Density of states near the Fermi level and maximum atomic spin moment of point defects in crystals that contain nickel

Using SIESTA 5.4.2 with PBE, we computed the density of states near the Fermi level and maximum atomic spin moment of 8 point defects in crystals that contain nickel. The table gives the values. Before these calculations, all structures had already been relaxed with PBEsol.

```
crystal   crystal structure                      defect  DOS within 0.4 eV of the Fermi level (states/eV per atom)  max. spin moment of an atom (μB)
FeNiPdPt               Pmmm                      25% Ga                                                      0.790                               3.1
Ni5Pt2                 R-3m                      20% Fe                                                      1.252                               2.8
FeNiP                 P-62m                    11.1% As                                                      0.634                               1.5
NiPd                   C2/m                    12.5% Ag                                                      1.365                               0.8
CdNi2O4              I4_1/a  Li-doped, cell of 28 atoms                                                      0.371                               0.7
MnFe2Ni9             P4/mmm                    5.56% Au                                                      0.722                               3.3
YNi5                 P6/mmm                      10% Fe                                                      1.094                               2.5
CaNi2           cubic Laves                      25% Mn                                                      0.636                               3.3
```

The density of states near the Fermi level ranged from 0.371 states/eV per atom for Li-doped CdNi2O4 to 1.365 states/eV per atom for NiPd with 12.5% Ag. We found no clear connection between the density of states near the Fermi level and the maximum atomic spin moment of these crystals.